# Table of change in volume per atom and maximum atomic spin moment for lead-doped crystals

I calculated the change in volume per atom and maximum atomic spin moment for 12 lead-doped crystals with PBE, using VASP, and list the results below.

```
crystal	crystal structure	defect	change in volume (%)	max. spin moment of an atom (μB)
Tl2SnAs2S6	P-3	Pb-doped, cell of 33 atoms	0.831	0.07
ZnGa2S4	I-4	Pb-doped, cell of 35 atoms	2.065	0.12
GaAlN2	C222	Pb-doped, −0.5% biaxial strain in the (110) plane, cell of 32 atoms	2.866	0.13
Al5GaN6	R3	Pb-doped, cell of 48 atoms	2.530	0.16
ScAl3N4	Pmm2	Pb-doped, cell of 32 atoms	4.222	0.16
Sc3Al2InN6	P3m1	Pb-doped, cell of 36 atoms	2.316	0.18
YSc4N5	Immm	Pb-doped, cell of 30 atoms	2.594	0.20
YSc2In2N5	R-3m	Pb-doped, cell of 30 atoms	1.906	0.21
LiNbO3	R-3	Pb-doped, cell of 40 atoms	6.640	0.37
Zr3VN4	Pm-3m	Pb-doped, cell of 32 atoms	3.472	1.83
FePt2MoSn2	R3m	Pb-doped, cell of 24 atoms	4.619	3.17
ScFeBi2O6	R3	Pb-doped, cell of 30 atoms	-2.858	3.95
```

I find the largest value of change in volume per atom for Pb-doped LiNbO3, 6.640 %, and the smallest for Pb-doped ScFeBi2O6, -2.858 %. Sorting by maximum atomic spin moment does not bring the change in volume per atom into any clear order.